**Computed maximum zone-centre phonon frequency without LO shift, lattice parameter a and minimum direct gap for a set of crystals with the cubic perovskite structure**

Calculations with vdW-DF-C09 in SIESTA provide the maximum zone-centre phonon frequency without LO shift, lattice parameter a and minimum direct gap of 7 crystals with the cubic perovskite structure, which are set out in the table below. The mean atomic mass listed in the table is not a result of the calculations but follows directly from the chemical formula.

```
crystal  max. phonon at Γ, no LO shift (cm⁻¹)  a (Å)  minimum direct gap (eV)  mean atomic mass (u)
TlCdCl3                                 278.9   5.15                    2.611                    85
CsCdCl3                                 243.9   5.22                    2.125                    70
RbCdCl3                                 260.4   5.19                    2.312                    61
LuGaO3                                  758.4   3.79                    3.736                    59
KCdCl3                                  270.6   5.17                    2.398                    52
YGaO3                                   735.9   3.81                    3.410                    41
SrTiO3                                  544.5   3.90                    2.223                    37
```

Without exception, the order of the crystals by lattice parameter a is the reverse of their order by maximum zone-centre phonon frequency without LO shift. The series KCdCl3 5.17 Å, RbCdCl3 5.19 Å, CsCdCl3 5.22 Å replaces one element by its heavier counterparts in the same group, and with each replacement the lattice parameter a increases. Within this set, CsCdCl3 has the largest lattice parameter a, at 5.22 Å, whereas LuGaO3 has the smallest lattice parameter a, at 3.79 Å. For the 4 crystals that contain cadmium, the lattice parameter a averages 5.18 Å, whereas for the remaining crystals it averages 3.83 Å.